**Crystals that contain tellurium, with density, volume per atom and minimum direct gap**

The table lists density, volume per atom and minimum direct gap for 13 crystals that contain tellurium. All values were calculated with AM05 in VASP.

| crystal | density (g/cm³) | volume per atom (Å³) | minimum direct gap (eV) |
|---|---|---|---|
| K2VAgTe4 (Fddd) | 4.51 | 34.38 | 0.687 |
| Rb2NiTe2 (Immm) | 4.79 | 33.63 | 0.665 |
| BaTe3 (P-42_1m) | 6.46 | 33.42 | 0.762 |
| SnPbTe2 (R-3m) | 7.42 | 32.50 | 0.295 |
| Ga2CdTe4 (I-4) | 5.61 | 32.21 | 1.144 |
| Cd2TeSe (P3m1) | 5.66 | 31.62 | 0.229 |
| AlAgTe2 (I-42d) | 5.36 | 30.21 | 1.127 |
| LiAlTe2 (R3m) | 4.01 | 29.90 | 0.356 |
| ZnTe (zinc blende) | 5.68 | 28.22 | 1.260 |
| GeTe (R3m) | 6.31 | 26.35 | 0.555 |
| ZnTe (P6_422) | 6.33 | 25.32 | 0.443 |
| Na2LiCuTe2 (P-6m2) | 4.24 | 24.27 | 0.725 |
| Ga3CuP2Te2 (P-4m2) | 5.24 | 23.37 | 0.327 |

Knowing the density of a crystal here says little about its volume per atom. The density follows from the mean atomic mass over the volume per atom, multiplied by 1.6605 to obtain g/cm³ when u and Å³ are used.